We report the mean nearest-neighbour distance, minimum direct gap, surface energy and electron affinity of 15 films that contain gallium, calculated at the r2SCAN+D4 level with the unnamed plane-wave code.

```
crystal          crystal structure    film  mean nearest-neighbour distance (Å)  minimum direct gap (eV)  surface energy (J/m²)  electron affinity (eV)
GaCuO2(11-20)                 R-3m   7.4 Å                                1.855                     0.93                  1.422                     3.7
AlGaAsP(010)                    Cm  17.7 Å                                2.369                     1.86                  1.005                     4.2
Ga4CdBi4S(010)                 R3m   8.9 Å                                2.619                     0.78                  0.439                     3.8
Ga2PN(11-20)                  P3m1   5.3 Å                                1.997                     1.61                  0.850                     4.2
Ga5AsP3N(100)                 Imm2   7.5 Å                                2.215                     0.79                  0.948                     4.3
Li3Al2GaO6(010)               C2/m  12.8 Å                                1.904                     4.16                  2.386                     2.1
Al2Ga2SiO8(001)               C2/m  22.4 Å                                1.771                     2.46                  1.943                     4.4
GaAlP2(11-20)                 P3m1  11.7 Å                                2.327                     2.09                  1.007                     3.9
Ga2O3(11-20)                   R-3   7.6 Å                                1.835                     2.82                  1.571                     5.2
AlGaIn2P4(010)                  Cm  10.0 Å                                2.390                     1.73                  0.927                     4.2
GaSb(110)              zinc blende   6.6 Å                                2.640                     0.74                  0.693                     4.6
Ga2AgAsSe2(100)              I-4m2   4.0 Å                                2.374                     0.39                  0.511                     4.1
AgGaS2(110)                  I-42d  10.2 Å                                2.303                     2.18                  0.584                     4.1
GaAlAs2(11-20)                P3m1  12.0 Å                                2.424                     1.81                  0.829                     3.9
Zn2GaNO2(100)               Cmc2_1   9.6 Å                                1.905                     1.90                  1.137                     3.8
```

The electron affinity is largest for Ga2O3(11-20) (5.2 eV) and smallest for Li3Al2GaO6(010) (2.1 eV). Across these crystals, the electron affinity gives little guide to the minimum direct gap.